The table below lists the density of states near the Fermi level, outward shift of the neighbours, maximum shift of a host atom and defect formation energy of 8 germanium vacancies in crystals that contain germanium. I calculated all values with LDA in CP2K 2026.2.

```
crystal     crystal structure                                      defect  DOS within 0.4 eV of the Fermi level (states/eV per atom)  mean outward shift of neighbours (Å)  max. shift of a host atom (Å)  defect formation energy (eV)
Si3Ge                    R-3m                Ge vacancy, cell of 31 atoms                                                      0.480                                  0.03                          0.077                           3.6
Si5Ge5Pb2                P3m1  Ge vacancy (site 3 of 5), cell of 35 atoms                                                      0.197                                 -0.45                          1.067                           3.4
Ge                    diamond                Ge vacancy, cell of 31 atoms                                                      0.212                                 -0.35                          0.346                           2.7
Ge9Sn                     R3m  Ge vacancy (site 8 of 9), cell of 29 atoms                                                      0.208                                 -0.33                          0.395                           2.6
Ge3Sn                      Cm  Ge vacancy (site 8 of 9), cell of 23 atoms                                                      0.219                                 -0.25                          0.543                           2.2
ZrGeSb                 P4/nmm                Ge vacancy, cell of 23 atoms                                                      0.399                                  0.00                          0.045                           2.2
Si2GeSnC2                  Cm                Ge vacancy, cell of 35 atoms                                                      0.116                                 -0.23                          0.420                           1.2
GaGe3BiTe6                R3m  Ge vacancy (site 2 of 3), cell of 32 atoms                                                      0.390                                 -0.04                          0.203                           1.0
```

On the whole, the maximum shift of a host atom is smaller where the density of states near the Fermi level is higher, though not in every case. Compare the Ge vacancy in Ge3Sn with the Ge vacancy in Ge9Sn. Although the Ge vacancy in Ge3Sn has the higher density of states near the Fermi level, 0.219 states/eV per atom against 0.208 states/eV per atom, its maximum shift of a host atom of 0.543 Å is larger than that of the Ge vacancy in Ge9Sn, 0.395 Å. The largest maximum shift of a host atom in the table belongs to the Ge vacancy in Si5Ge5Pb2, at 1.067 Å, and the smallest to the Ge vacancy in ZrGeSb, at 0.045 Å. The defect energies assume that atoms are exchanged with the pure elements, and the defects carry no charge.